For 8 films with (10-10) faces that contain tellurium I computed the minimum direct gap, electron affinity and ionisation energy with HSE06@PBE in GPAW. The table gives the results. The calculations start from structures previously relaxed with PBE.

\begin{tabular}{lrrrrr}
\hline
crystal & crystal structure & film & minimum direct gap (eV) & electron affinity (eV) & ionisation energy (eV) \\
\hline
Zn3Te2S(10-10) & – & 11 Å, S at the surface & 2.1 & 3.940 & 6.00 \\
CdTe(10-10) & wurtzite & 12.1 Å & 1.8 & 3.924 & 5.74 \\
Zn3Te2Se(10-10) & – & 11 Å, Se at the surface & 2.2 & 3.786 & 5.98 \\
Zn4TeS3(10-10) & – & 13 Å, Te at the surface & 1.5 & 3.398 & 4.94 \\
Mg3Te2Se(10-10) & P6\_3mc & 7.8 Å & 3.0 & 3.199 & 6.21 \\
MgTe(10-10) & wurtzite & 12.0 Å & 3.2 & 3.121 & 6.31 \\
Mg3Te2S(10-10) & – & 12 Å, S at the surface & 3.2 & 3.088 & 6.19 \\
Mg6Te2SeS3(10-10) & P31m & 6.4 Å & 3.4 & 2.971 & 6.41 \\
\hline
\end{tabular}

Of all entries, Mg6Te2SeS3(10-10) shows the highest ionisation energy, at 6.41 eV, while the lowest ionisation energy belongs to Zn4TeS3(10-10), at 4.94 eV. As a tendency, I see a higher ionisation energy in the crystals whose minimum direct gap is larger. An exception to this tendency: Zn3Te2Se(10-10) has a minimum direct gap of 2.2 eV, above the 2.1 eV of Zn3Te2S(10-10), but its ionisation energy (5.98 eV) is lower than that of Zn3Te2S(10-10) (6.00 eV). Averaged over the 4 crystals that contain magnesium, the ionisation energy is 6.28 eV, against 5.67 eV for the rest.